This table gathers calculated electron affinity and ionisation energy for 9 sheets that contain selenium. The calculations were done in SIESTA 5.4.2 with LDA. All structures used here had first been relaxed with rev-vdW-DF2.

| crystal | form | electron affinity (eV) | ionisation energy (eV) |
|---|---|---|---|
| SnSe | 2 layers | 3.793 | 4.61 |
| WTeSe | 2 layers | 3.965 | 5.06 |
| MoSe2 | 4 layers | 4.418 | 5.38 |
| GeSe | 3 layers | 3.852 | 4.76 |
| MnGeP2Se6 | single layer | 4.481 | 5.21 |
| W2Te3Se | 2 layers | 3.848 | 4.81 |
| Sc2Ge2Se5 | 2 layers | 5.180 | 6.08 |
| Sb2Se3 | 2 layers | 4.597 | 5.31 |
| Ge2SeS | 3 layers | 3.849 | 4.94 |

The ionisation energy and the electron affinity mostly rise together here. Not every pair fits. MoSe2 has an ionisation energy of 5.38 eV and MnGeP2Se6 one of 5.21 eV, so the ionisation energy of MoSe2 is higher, but the electron affinity of MoSe2 is smaller: 4.418 eV, compared with 4.481 eV for MnGeP2Se6. The ionisation energy spans from 4.61 eV for SnSe to 6.08 eV for Sc2Ge2Se5.